### The density of states near the Fermi level and Fermi velocity of crystals of two elements

For 9 crystals of two elements, we calculated the density of states near the Fermi level and Fermi velocity with WC+SOC, using Elk 10.4.9, and gathered the results in the table. The atomic positions and cell shapes come from an earlier relaxation with PBE. The mean atomic mass is not a calculated result. It follows directly from each crystal's formula.

```
crystal  structure  DOS within 0.2 eV of the Fermi level (states/eV per atom)  mean atomic mass (u)  mean Fermi velocity (×10⁵ m/s)
CrN      rock salt                                                        1.2                  33.0                            2.17
MoC      rock salt                                                        0.6                  54.0                            5.83
CoPt     CsCl type                                                        1.6                 127.0                            2.13
NbC      rock salt                                                        0.4                  52.5                            8.02
AlCo     CsCl type                                                        0.4                  43.0                            3.07
CoRh       WC type                                                        1.2                  80.9                            2.98
TiCo     CsCl type                                                        1.1                  53.4                            3.18
FeCo     CsCl type                                                        0.7                  57.4                            3.69
CoRh     CsCl type                                                        1.6                  80.9                            2.81
```

The density of states near the Fermi level generally moves against the Fermi velocity. Crystals with a higher Fermi velocity mostly show a lower density of states near the Fermi level, even if not all of them do. The trend does not hold for FeCo and AlCo. With 3.69 ×10⁵ m/s against 3.07 ×10⁵ m/s, FeCo is the one whose Fermi velocity is higher, but its density of states near the Fermi level is higher (0.7 states/eV per atom against 0.4 states/eV per atom).